### Values of mean nearest-neighbour distance and formation energy for crystals that contain arsenic

Calculations with PET-MAD-S 1.6 in UPET 0.3.1 gave mean nearest-neighbour distance and formation energy for 15 crystals that contain arsenic. The table collects the results. The mean atomic mass is not a calculated result. It follows from the formula.

```
crystal,mean atomic mass (u),mean nearest-neighbour distance (Å),formation energy (eV/atom)
AlIn5SbAs3P2 (Cm),84,2.564,-0.362
Ta2Nb2AsP3 (Cm),89,2.540,-0.974
Al3GaSbAs3 (Pm),62,2.487,-0.469
WAs (I4_1md),129,2.551,0.171
Ag6AsPSe8 (Pm),87,2.414,-0.145
Ga3SbAsP (Imm2),73,2.463,-0.354
AlGa5As3N3 (Pm),54,2.120,-0.299
CdPbAsP (P-4),106,2.611,-0.019
SnAs (rock salt),97,2.881,-0.037
Ga4Sb3As (P-4m2),90,2.594,-0.270
Cu4BiAs3S4 (Pm),68,2.300,-0.233
AlGaAsP (I2_12_12_1),51,2.393,-0.574
GaAlAs2 (Cc),62,2.455,-0.517
Ga3Bi2As (Imm2),117,2.567,-0.133
LuZn3As2P (P-6m2),79,2.386,-0.496
```

- Crystals with a larger mean nearest-neighbour distance mostly have a higher mean atomic mass as well. The rule has exceptions.
- One exception is Al3GaSbAs3. Its mean nearest-neighbour distance of 2.487 Å exceeds the 2.386 Å of LuZn3As2P. Its mean atomic mass, 62 u, is nevertheless lower than the 79 u of LuZn3As2P.
- At 2.881 Å, SnAs has the largest mean nearest-neighbour distance in the table. At the other end stands AlGa5As3N3, with 2.120 Å.
- Compare Ta2Nb2AsP3 and WAs. Their mean nearest-neighbour distance is almost equal: 2.540 Å and 2.551 Å. Their mean atomic mass is not: 89 u and 129 u.